# Elastic constant C44, heat capacity at 300 K and formation energy computed for crystals of three elements

Here are 7 crystals of three elements with their elastic constant C44, heat capacity at 300 K and formation energy. The values were calculated with PET-OMAD-S, using UPET 0.3.1.

```
crystal	C44 (GPa)	isobaric heat capacity at 300 K (J/(K·mol of atoms))	formation energy (eV/atom)
LiAlSn (half-Heusler)	34	23.06	-0.186
ZnAl2Se4 (I-4)	37	22.96	-0.794
Ga2InP3 (P3m1)	32	22.29	-0.306
LiAl2Pt (Heusler)	99	22.02	-0.823
Al2SbP (R3m)	29	21.99	-0.269
Al4SbP3 (P-43m)	48	21.40	-0.406
Zr3HfN4 (Pm-3m)	103	19.76	-1.965
```

There is a tendency for a higher formation energy to go with a lower elastic constant C44. It is a tendency, not a strict rule. An example that does not fit is LiAlSn, whose formation energy of −0.186 eV/atom is higher than the −0.306 eV/atom of Ga2InP3, while its elastic constant C44, at 34 GPa, is higher than the 32 GPa of Ga2InP3.